## Table: density and volume per atom for crystals of space group Fm-3m

For this entry we calculated the density and volume per atom of 7 crystals of space group Fm-3m, using PBE as implemented in VASP 6.6.1.

```
crystal     density (g/cm³)  volume per atom (Å³)
ZnS3                    4.2                 15.96
AuSi3                   7.1                 16.37
SrRh3                   9.1                 17.99
K2ScZnC6N6              1.6                 22.31
LiY3                    3.8                 29.59
Ca7Se                   2.0                 37.61
K                       0.7                 88.20
```

If you sort by density, you will see the volume per atom fall as the density rises for most of the crystals, though not for every one. An exception to watch for is SrRh3. Its density of 9.1 g/cm³ is above the 4.2 g/cm³ of ZnS3, and still its volume per atom (17.99 Å³) is larger than that of ZnS3 (15.96 Å³). Although SrRh3 has the larger volume per atom, it is the denser of the two because its atoms are heavier on average, 99 u against 40 u for ZnS3. Density is the mean atomic mass divided by the volume per atom, so this fully accounts for it.